Calculated minimum direct gap, ionisation energy and electron affinity for films that contain indium

The values of minimum direct gap, ionisation energy and electron affinity shown here for 11 films that contain indium were obtained from calculations with revPBE+D3(BJ), run in CP2K. All crystals were first relaxed with PBE, and the calculations were then performed on the relaxed structures.

| crystal | crystal structure | film | minimum direct gap (eV) | ionisation energy (eV) | electron affinity (eV) |
|---|---|---|---|---|---|
| GaInCu2O4(11-20) | P-3m1 | 8.0 Å | 0.2 | 4.506 | 4.3 |
| InN(11-20) | wurtzite | 7.1 Å | 0.7 | 5.257 | 4.7 |
| GaIn4Sb3As2(11-20) | R3m | 6.8 Å | 0.7 | 4.704 | 4.2 |
| GaInAsN(11-20) | P3m1 | 5.6 Å | 0.7 | 4.695 | 4.4 |
| InAs(110) | zinc blende | 6.5 Å | 0.9 | 4.859 | 4.3 |
| InAlN2(11-20) | P3m1 | 6.7 Å | 1.2 | 5.369 | 4.2 |
| InBP2(11-20) | R3m | 3.7 Å | 1.2 | 5.323 | 4.1 |
| AlGaInP3(010) | Cm | 8.0 Å | 1.7 | 5.516 | 4.0 |
| GaInO3(100) | C2/m | 12.9 Å | 1.7 | 6.623 | 4.9 |
| In5AsP4(100) | I-4m2 | 4.2 Å | 1.8 | 5.235 | 3.5 |
| Al2GaIn2P5(11-20) | R3m | 4.0 Å | 2.2 | 5.877 | 3.7 |

As a rule, though not without exceptions, the minimum direct gap is larger for crystals whose ionisation energy is higher. The comparison of InAlN2(11-20) with In5AsP4(100) runs against the tendency: the ionisation energy of InAlN2(11-20) is higher (5.369 eV against 5.235 eV), whereas its minimum direct gap is smaller (1.2 eV against 1.8 eV).

The mean minimum direct gap is 1.7 eV for the 4 crystals that contain phosphorus and 0.9 eV for all other entries. The largest minimum direct gap in the table belongs to Al2GaIn2P5(11-20) (2.2 eV), the smallest to GaInCu2O4(11-20) (0.2 eV).